Calculations with LDA in SIESTA were carried out for 10 crystals of four elements. The resulting band gap and effective hole mass are summarized in the table. The crystal structures had previously been relaxed with PBE. The mean atomic mass listed in the table is obtained from the formula alone, not from the calculations.

| crystal | structure | band gap (eV) | hole mass (mₑ) | mean atomic mass (u) |
|---|---|---|---|---|
| Al2GaP2N | Imm2 | 0.39 | 0.522 | 33 |
| SrYGaO4 | I4mm | 3.66 | 1.481 | 44 |
| K3TaNb2O9 | P4mm | 1.34 | 1.642 | 42 |
| Al3Ga2Sb4As | Imm2 | 0.39 | 0.076 | 78 |
| ZrHfPb2S6 | Pmm2 | 0.96 | 0.669 | 88 |
| Cs2CdSnI6 | P4/m | 0.70 | 0.319 | 126 |
| ScAlGaN3 | I4mm | 0.70 | 0.311 | 31 |
| MgZnCd2Te4 | Cm | 0.87 | 0.191 | 103 |
| ZnSi2SnO7 | C2 | 2.84 | 2.101 | 32 |
| Al2Ga3In3P8 | P3m1 | 0.69 | 0.258 | 53 |

In most cases, the band gap is larger where the effective hole mass is larger. One deviation is seen for Al2GaP2N compared with MgZnCd2Te4: the effective hole mass is larger for Al2GaP2N (0.522 mₑ) than for MgZnCd2Te4 (0.191 mₑ), whereas the band gap of Al2GaP2N (0.39 eV) is smaller than that of MgZnCd2Te4 (0.87 eV). When the table is divided into the 3 crystals that contain oxygen and the others, mean effective hole masses of 1.741 mₑ and 0.335 mₑ are found, respectively. The effective hole mass is largest for ZnSi2SnO7 (2.101 mₑ) and smallest for Al3Ga2Sb4As (0.076 mₑ).